Crystals that contain magnesium: elastic constant C13, longitudinal speed of sound and transverse speed of sound

The table below gives elastic constant C13, longitudinal speed of sound and transverse speed of sound for 16 crystals that contain magnesium, calculated with PBE using the unnamed code.

| crystal | structure | C13 (GPa) | longitudinal speed of sound (km/s) | transverse speed of sound (km/s) |
|---|---|---|---|---|
| MgTiO3 | R-3 | 80 | 8.5 | 4.70 |
| MgZn2O3 | P3m1 | 77 | 6.3 | 3.06 |
| MgGeO3 | R-3 | 73 | 7.8 | 4.40 |
| MgSnO3 | R-3 | 73 | 6.6 | 3.68 |
| MgZnSiGeO6 | R3 | 73 | 7.6 | 4.16 |
| MgCd2O3 | P3m1 | 73 | 4.9 | 2.11 |
| MgSiO3 | R-3 | 68 | 9.7 | 5.64 |
| MgTiGeSnO6 | R3 | 43 | 6.0 | 3.35 |
| MgZn2Cd2S5 | R3m | 38 | 4.7 | 2.37 |
| Mg2SnSe3 | P-3m1 | 38 | 4.5 | 2.57 |
| CaMgTi2P4 | P4/mmm | 37 | 6.9 | 3.93 |
| MgZn2CdTe4 | P-4m2 | 31 | 3.5 | 1.82 |
| MgZn2HgTe4 | P-4m2 | 31 | 3.3 | 1.73 |
| Mg3ZnIn2 | P-62m | 30 | 3.5 | 1.56 |
| MgPb | R-3m | 28 | 2.8 | 1.39 |
| MgHgTeSe | R3m | 23 | 3.2 | 1.56 |

- As a rule, the longitudinal speed of sound is higher where the elastic constant C13 is higher. This is a tendency, not a strict law.
- MgZn2O3 and MgSiO3 go against this tendency. MgZn2O3 has the higher elastic constant C13 of the two (77 GPa against 68 GPa), yet its longitudinal speed of sound (6.3 km/s) is lower than that of MgSiO3 (9.7 km/s).
- A further exception is MgCd2O3. Its elastic constant C13 is higher than that of CaMgTi2P4 (73 GPa against 37 GPa), but its longitudinal speed of sound is lower (4.9 km/s against 6.9 km/s).
- The elastic constant C13 ranges from 23 GPa for MgHgTeSe to 80 GPa for MgTiO3.

These results do not establish that every crystal in the set can be made, and some of them exist only on paper.